This table summarizes volume per atom and density of 14 crystals that contain selenium, as computed at the PBE+D3(BJ) level with GPAW.

```
crystal         structure  volume per atom (Å³)  density (g/cm³)
TaTeSe               P3m1                 23.19            9.249
Ga2In2TeSe3          P3m1                 28.01            5.437
Sb6TeSe5             P3m1                 27.32            6.346
Mo2SeS3            Pmn2_1                 17.89            5.679
ZrPt2SeS5            P3m1                 19.27            6.900
GaIn2Se4             P3m1                 27.16            5.373
NbMoTeSe3            P3m1                 21.42            7.150
GaInSe2              P3m1                 26.70            5.326
TaSeS               P-3m1                 19.73            8.191
Li2Se        antifluorite                 16.93            3.035
HfSn3Se8             P2/m                 25.34            6.369
Pt3Se5S                R3                 19.36            9.648
NbMo3Se7S            P3m1                 19.65            6.799
TiSeS                P3m1                 19.29            4.559
```

Across the set, volume per atom spans 16.93 Å³ (Li2Se) to 28.01 Å³ (Ga2In2TeSe3). No clear relation between density and volume per atom is apparent in this table. The density of a crystal is its mean atomic mass over its volume per atom. For mass in u and volume in Å³, a factor of 1.6605 converts the result to g/cm³. Crystals that contain indium (3 in total) have a mean volume per atom of 27.29 Å³, against 20.85 Å³ for the others.